This entry covers 11 crystals that contain calcium. Their band gaps come from LDA calculations run in ABINIT. The crystal structures were relaxed with r2SCAN before these calculations. The column for the mean atomic mass is taken from the formula rather than from the calculations.

| crystal | structure | band gap (eV) | mean atomic mass (u) |
|---|---|---|---|
| CaWO4 | I4_1/a | 4.003 | 48 |
| CaSnO3 | R-3 | 3.005 | 41 |
| CaNbVO6 | P-1 | 2.692 | 31 |
| CaNbVO6 | Cm | 2.591 | 31 |
| BaCaTi2O6 | P4mm | 1.718 | 37 |
| Ca4P2O | I4/mmm | 1.137 | 34 |
| CaWS4 | I4_1/a | 0.829 | 59 |
| CaTiPb2O6 | P4mm | 0.505 | 60 |
| Ca2AuP | Heusler | 0.289 | 77 |
| Ca2AgSb | Heusler | 0.000 | 77 |
| CaWO3 | cubic perovskite | 0.000 | 54 |

Crystals with a higher mean atomic mass mostly have a smaller band gap. CaWO4 does not fit this tendency. Its mean atomic mass is higher than that of CaNbVO6 (Cm) (48 u against 31 u), yet its band gap is larger (4.003 eV against 2.591 eV). Averaged over the 8 crystals that contain oxygen, the band gap is 1.956 eV. For the rest it is 0.373 eV.